Sheets that contain selenium: electron affinity and effective electron mass

For 11 sheets that contain selenium, the electron affinity and effective electron mass were calculated with r2SCAN+rVV10, using VASP 6.6.1. The values are given in the table below.

| crystal | form | electron affinity (eV) | electron mass (mₑ) |
|---|---|---|---|
| SnSe2 | 2 layers | 5.319 | 0.31 |
| PtSnSe4 | 3 layers | 5.011 | 0.42 |
| PtSnSe2S2 | 2 layers | 4.851 | 0.54 |
| BiSbTeSe2 | 2 layers | 4.712 | 0.11 |
| Mo2SeS3 | 2 layers | 4.519 | 0.55 |
| InSe | 2 layers | 4.434 | 0.17 |
| WMoSe2S2 | single layer | 4.070 | 0.43 |
| MoSe2 | 2 layers | 4.024 | 0.52 |
| Ag2WSe4 | single layer | 3.986 | 2.07 |
| WMoSe4 | single layer | 3.870 | 0.43 |
| Sn2SeS | single layer | 3.215 | 0.14 |

The smallest electron affinity is obtained for Sn2SeS, with 3.215 eV, and the largest for SnSe2, with 5.319 eV. In this set of crystals, the electron affinity shows no clear dependence on the effective electron mass.